Computed density of states near the Fermi level, Fermi velocity and formation energy of crystals that contain platinum

Using VASP at the PBE level, we obtain the density of states near the Fermi level, Fermi velocity and formation energy of 15 crystals that contain platinum, listed in the table.

```
crystal      structure  DOS within 0.2 eV of the Fermi level (states/eV per atom)  mean Fermi velocity (×10⁵ m/s)  formation energy (eV/atom)
MnGaPtRu         F-43m                                                       0.61                            2.09                     -0.3582
LiPtRhBi         F-43m                                                       0.90                            2.68                     -0.2278
Ti2NbPt        Heusler                                                       1.04                            2.70                     -0.5322
MnCoPt            P3m1                                                       1.22                            2.72                     -0.0237
FeNi2Pt          P-3m1                                                       1.17                            2.87                     -0.0171
FePtSe2          P-3m1                                                       1.03                            3.01                     -0.0314
CoNiPt2           Pmmm                                                       1.18                            3.05                     -0.1029
NiCuPt            P3m1                                                       1.21                            3.05                     -0.0288
Fe3Pt             P2/m                                                       0.74                            3.56                     -0.0620
ScPt3       Cu3Au type                                                       0.71                            3.78                     -1.0393
CuPt            P4/mmm                                                       0.91                            4.06                     -0.1259
MnPtSn    half-Heusler                                                       0.65                            5.17                     -0.3321
MnAlPt2        Heusler                                                       0.50                            6.49                     -0.6888
GdCdHgPt         F-43m                                                       0.60                            6.62                     -0.5669
InCuAgPt          Pmmm                                                       0.39                            7.19                     -0.1533
```

The formation energy is highest for FeNi2Pt, at -0.0171 eV/atom, and lowest for ScPt3, at -1.0393 eV/atom. Sorting by density of states near the Fermi level, we find that the formation energy mostly rises along with it.

A comparison of ScPt3 and InCuAgPt runs against this tendency. ScPt3 has the higher density of states near the Fermi level of the two (0.71 states/eV per atom against 0.39 states/eV per atom), while its formation energy (-1.0393 eV/atom) is lower than that of InCuAgPt (-0.1533 eV/atom). Close values of the density of states near the Fermi level (1.04 states/eV per atom for Ti2NbPt, 1.03 states/eV per atom for FePtSe2) do not bring close values of the formation energy, which are -0.5322 eV/atom and -0.0314 eV/atom. Grouping the 3 crystals that contain iron gives a mean formation energy of -0.0368 eV/atom. Outside this group the mean is -0.3483 eV/atom.